### Results for gallium-doped crystals: distance to the site's neighbours and substitution energy

The table gives distance to the site's neighbours and substitution energy of 8 gallium-doped crystals. These are calculated values, obtained with PET-OMat-S+D3(BJ) in UPET.

```
crystal     crystal structure                                                              defect  mean distance to neighbours (Å)  substitution energy (eV)
YSc2InN4                 Pmmm                                          Ga-doped, cell of 32 atoms                             2.22                      −0.4
YScInN3                  P3m1                                          Ga-doped, cell of 24 atoms                             2.26                      −0.1
MgZn3O4                  P3m1  Ga-doped, −2% biaxial strain in the (0001) plane, cell of 32 atoms                             1.90                      −0.1
Mg3Zn5O8                   Cm                                          Ga-doped, cell of 32 atoms                             1.90                       0.1
HfSnS4                   Imma                                          Ga-doped, cell of 24 atoms                             2.51                       0.6
MgZn5Te3S3                 Pm                                          Ga-doped, cell of 24 atoms                             2.55                       0.8
CdCl2                    R-3m                                          Ga-doped, cell of 36 atoms                             2.44                       1.1
W4Te3Se5                 P3m1                                          Ga-doped, cell of 36 atoms                             2.69                       2.5
```

Crystals with a higher substitution energy mostly have a larger distance to the site's neighbours as well. The trend fails for Ga-doped MgZn3O4 and Ga-doped YSc2InN4. Of the two, Ga-doped MgZn3O4 has the higher substitution energy, at −0.1 eV against −0.4 eV. Yet its distance to the site's neighbours of 1.90 Å is smaller than the 2.22 Å of Ga-doped YSc2InN4. The 3 crystals that contain zinc have a mean distance to the site's neighbours of 2.12 Å. The others average 2.42 Å. Note on defects: neutral charge, with atoms exchanged with the pure elements.